This entry covers 7 crystals of three elements. Their effective electron masses were calculated with PBEsol+D3(BJ), using GPAW 26.7.0. The geometries used here come from an earlier relaxation with PBE+D3(BJ). Mean atomic masses are taken from the formulas.

```
crystal  structure  electron mass (mₑ)  mean atomic mass (u)
In4Se3S       P3m1                0.07                  91.0
GaInSe2      P-3m1                0.07                  85.6
In2SeS         R3m                0.10                  85.2
MgZnBr4       C2/m                0.32                  68.2
Sn3SeS5       P3m1                0.35                  66.2
MgZnCl4       P2/m                0.53                  38.6
ZnSiN2         R3m                0.22                  30.4
```

Where the mean atomic mass is higher, the effective electron mass is mostly smaller. Compare Sn3SeS5 with ZnSiN2. The mean atomic mass of Sn3SeS5 is higher, at 66.2 u versus 30.4 u. Its effective electron mass, at 0.35 mₑ versus 0.22 mₑ, is larger all the same. The mean effective electron mass is 0.08 mₑ for the 3 crystals that contain indium. It is 0.35 mₑ for the remaining ones.